## Band gap, effective hole mass and density calculated for crystals that contain aluminium

The table below lists the band gap, effective hole mass and density of 9 crystals that contain aluminium. All values were calculated with vdW-DF-C09 in SIESTA.

| crystal | band gap (eV) | hole mass (mₑ) | density (g/cm³) |
|---|---|---|---|
| Al4SbAs3 (Amm2) | 0.83 | 0.2 | 3.802 |
| Al2TeSe (P6_3mc) | 0.86 | 0.3 | 3.859 |
| Al4Cu2AsPSe4 (C222) | 0.89 | 0.4 | 4.126 |
| YAl3P4 (Cm) | 1.50 | 1.1 | 2.637 |
| ScAlBi2O6 (R3) | 1.71 | 1.0 | 7.362 |
| Al2Cu2SeS3 (C2) | 1.76 | 0.6 | 3.852 |
| RbAlPBr (Cc) | 2.06 | 1.7 | 3.115 |
| AlH3 (R-3c) | 2.29 | 1.1 | 1.510 |
| LaYScAlO6 (R3) | 4.53 | 1.0 | 5.630 |

For RbAlPBr, the effective hole mass is largest in the table, at 1.7 mₑ. For Al4SbAs3, it is smallest, at 0.2 mₑ. When the crystals are compared in pairs, the one with the larger band gap usually also has the larger effective hole mass. An exception to this tendency is formed by Al2Cu2SeS3 and YAl3P4. The band gap of Al2Cu2SeS3 is larger (1.76 eV against 1.50 eV), yet its effective hole mass (0.6 mₑ) is smaller than that of YAl3P4 (1.1 mₑ). The table can be split into the 3 crystals that contain selenium and the rest. The mean effective hole mass is 0.4 mₑ for the first group and 1.0 mₑ for the second.